### Calculated electron affinity, band gap and ionisation energy of films with (001) faces

The table below lists the electron affinity, band gap and ionisation energy of 9 films with (001) faces, calculated with PBE in GPAW 26.7.0. All geometries come from an earlier relaxation with r2SCAN.

```
crystal,crystal structure,film,electron affinity (eV),band gap (eV),ionisation energy (eV)
SnSe(001),rock salt,15.0 Å,3.706,0.1,3.85
NaH(001),rock salt,7.2 Å,0.956,3.2,4.16
InCl(001),Cmcm,13.4 Å,3.254,1.8,5.01
InAs(001),Pa-3,3.7 Å,3.587,1.7,5.31
MgS(001),rock salt,7.8 Å,2.760,2.8,5.56
MgSe(001),rock salt,5.4 Å,3.332,2.4,5.71
CsI3(001),Pnma,5.0 Å,3.915,2.1,6.03
ZrGeO4(001),I4_1/a,10.5 Å,3.575,3.9,7.45
MgF2(001),Pa-3,9.9 Å,2.457,5.7,8.18
```

By and large, band gap decreases as electron affinity increases across these crystals. Compare CsI3(001) with InAs(001). The electron affinity of CsI3(001) is larger (3.915 eV against 3.587 eV), yet its band gap (2.1 eV) is larger than that of InAs(001) (1.7 eV). Electron affinity ranges from 0.956 eV for NaH(001) up to 3.915 eV for CsI3(001).